The table below lists the change in volume per atom, distance to the site's neighbours and density of states near the Fermi level of 14 point defects in crystals that contain cobalt, all calculated with PBEsol in VASP 6.6.1.

```json
[
  {"crystal": "Al7Co", "crystal structure": "P2/m", "defect": "Ga-doped, cell of 32 atoms", "change in volume (%)": 0.0, "mean distance to neighbours (Å)": 2.8420, "DOS within 0.4 eV of the Fermi level (states/eV per atom)": 0.463},
  {"crystal": "TaNbCo3Ru3", "crystal structure": "P-4m2", "defect": "8.33% Ir", "change in volume (%)": 0.1, "mean distance to neighbours (Å)": 2.6666, "DOS within 0.4 eV of the Fermi level (states/eV per atom)": 1.081},
  {"crystal": "CoPtSi2", "crystal structure": "Pmc2_1", "defect": "25% Au", "change in volume (%)": 1.1, "mean distance to neighbours (Å)": 2.6566, "DOS within 0.4 eV of the Fermi level (states/eV per atom)": 0.264},
  {"crystal": "Fe3CoNi2", "crystal structure": "P3m1", "defect": "8.33% Pt", "change in volume (%)": 1.6, "mean distance to neighbours (Å)": 2.6278, "DOS within 0.4 eV of the Fermi level (states/eV per atom)": 0.959},
  {"crystal": "Zn2Co3", "crystal structure": "P3m1", "defect": "16.7% Al", "change in volume (%)": 4.2, "mean distance to neighbours (Å)": 2.5907, "DOS within 0.4 eV of the Fermi level (states/eV per atom)": 0.830},
  {"crystal": "Co3Cu3Pt2", "crystal structure": "P-4m2", "defect": "25% Ag", "change in volume (%)": 0.5, "mean distance to neighbours (Å)": 2.5800, "DOS within 0.4 eV of the Fermi level (states/eV per atom)": 1.009},
  {"crystal": "Co4PdPt3", "crystal structure": "Cmmm", "defect": "8.33% Ni", "change in volume (%)": -1.1, "mean distance to neighbours (Å)": 2.5657, "DOS within 0.4 eV of the Fermi level (states/eV per atom)": 1.190},
  {"crystal": "Co2Pd", "crystal structure": "CdI2 type", "defect": "12.5% Ga, −1% biaxial strain in the (0001) plane", "change in volume (%)": 0.8, "mean distance to neighbours (Å)": 2.5584, "DOS within 0.4 eV of the Fermi level (states/eV per atom)": 1.093},
  {"crystal": "Co", "crystal structure": "fcc", "defect": "Sn-doped, cell of 27 atoms", "change in volume (%)": 2.8, "mean distance to neighbours (Å)": 2.5583, "DOS within 0.4 eV of the Fermi level (states/eV per atom)": 1.118},
  {"crystal": "Co2NiAg", "crystal structure": "P3m1", "defect": "12.5% Cu", "change in volume (%)": 0.5, "mean distance to neighbours (Å)": 2.5221, "DOS within 0.4 eV of the Fermi level (states/eV per atom)": 1.052},
  {"crystal": "MnCoTe", "crystal structure": "half-Heusler", "defect": "Fe-doped, cell of 24 atoms", "change in volume (%)": -0.2, "mean distance to neighbours (Å)": 2.4953, "DOS within 0.4 eV of the Fermi level (states/eV per atom)": 0.456},
  {"crystal": "CoNiSi4", "crystal structure": "Pmmn", "defect": "Zn-doped, cell of 24 atoms", "change in volume (%)": 3.8, "mean distance to neighbours (Å)": 2.4459, "DOS within 0.4 eV of the Fermi level (states/eV per atom)": 0.267},
  {"crystal": "TiTa2NbCo8", "crystal structure": "P3m1", "defect": "12.5% Al", "change in volume (%)": 2.6, "mean distance to neighbours (Å)": 2.3710, "DOS within 0.4 eV of the Fermi level (states/eV per atom)": 1.308},
  {"crystal": "HfCo2Si2", "crystal structure": "I4/mmm", "defect": "25% Fe", "change in volume (%)": 0.5, "mean distance to neighbours (Å)": 2.2052, "DOS within 0.4 eV of the Fermi level (states/eV per atom)": 0.581}
]
```

Here the density of states near the Fermi level and the distance to the site's neighbours appear to be largely unrelated. A mean density of states near the Fermi level of 0.371 states/eV per atom is found for the 3 entries that contain silicon, while the remaining entries give 0.960 states/eV per atom. Across the table, the density of states near the Fermi level ranges from 0.264 states/eV per atom for CoPtSi2 with 25% Au to 1.308 states/eV per atom for TiTa2NbCo8 with 12.5% Al.